Table of densities of states near the Fermi level for crystals of space group I4mm

Calculations with LDA in SIESTA gave the densities of states near the Fermi level listed here for 13 crystals of space group I4mm. Structures used here come from an earlier relaxation with PBE. Unlike the other columns, the mean atomic mass follows directly from each formula.

| crystal | mean atomic mass (u) | DOS within 0.2 eV of the Fermi level (states/eV per atom) |
|---|---|---|
| WSiGe | 94.9 | 0.19 |
| CoNiMoSi6 | 42.5 | 0.35 |
| Pt6SbP | 165.4 | 0.41 |
| TaSbS5 | 66.1 | 0.44 |
| TaSbSe5 | 99.7 | 0.47 |
| HfWS5 | 74.7 | 0.50 |
| BaSrIrO4 | 68.7 | 0.57 |
| CrWN2 | 66.0 | 0.58 |
| Pt6GeSb | 170.6 | 0.69 |
| Fe2NiNO | 40.1 | 0.89 |
| Fe2Co2Pt3 | 116.4 | 0.92 |
| Fe2Co2Ni3 | 57.9 | 1.09 |
| FeCoNi | 57.8 | 1.19 |

No clear connection between the mean atomic mass and the density of states near the Fermi level appears in these data. Of all entries, FeCoNi has the highest density of states near the Fermi level (1.19 states/eV per atom) and WSiGe the lowest (0.19 states/eV per atom).